Below are cohesive energies of 12 crystals that contain sulfur. None of the values is measured. They were computed in VASP 6.6.1 with r2SCAN. Before these calculations, each structure was relaxed with r2SCAN+D3(BJ). Mean atomic mass comes from the chemical formula, not from the calculations.

| crystal | mean atomic mass (u) | cohesive energy (eV/atom) |
|---|---|---|
| CSO (R3m) | 20.02 | 4.986 |
| SO2 (Aea2) | 21.35 | 3.883 |
| CS2 (rutile) | 25.38 | 4.205 |
| SiS2 (Ibam) | 30.74 | 4.279 |
| SiS2 (CdI2 type) | 30.74 | 4.145 |
| SiS2 (P4_2/nmc) | 30.74 | 4.207 |
| GeS2 (P4_2/nmc) | 45.58 | 3.613 |
| SiSeS (P2/m) | 46.37 | 3.866 |
| Si2TeS3 (Cm) | 46.66 | 3.975 |
| SiTeS (Ima2) | 62.58 | 3.687 |
| InS (R3m) | 73.44 | 3.378 |
| SnSeS (P2/m) | 76.58 | 3.346 |

For cohesive energy, CSO leads with 4.986 eV/atom. SnSeS comes last with 3.346 eV/atom. The trend is negative. A higher cohesive energy usually comes with a lower mean atomic mass. Compare SiS2 (Ibam) with SO2. The cohesive energy of SiS2 (Ibam) is higher, at 4.279 eV/atom against 3.883 eV/atom. The mean atomic mass of SiS2 (Ibam) is higher, at 30.74 u against 21.35 u. This breaks the trend. Si2TeS3 and GeS2 form another exception. Si2TeS3 has the higher cohesive energy, at 3.975 eV/atom against 3.613 eV/atom. Yet its mean atomic mass is higher, at 46.66 u against 45.58 u.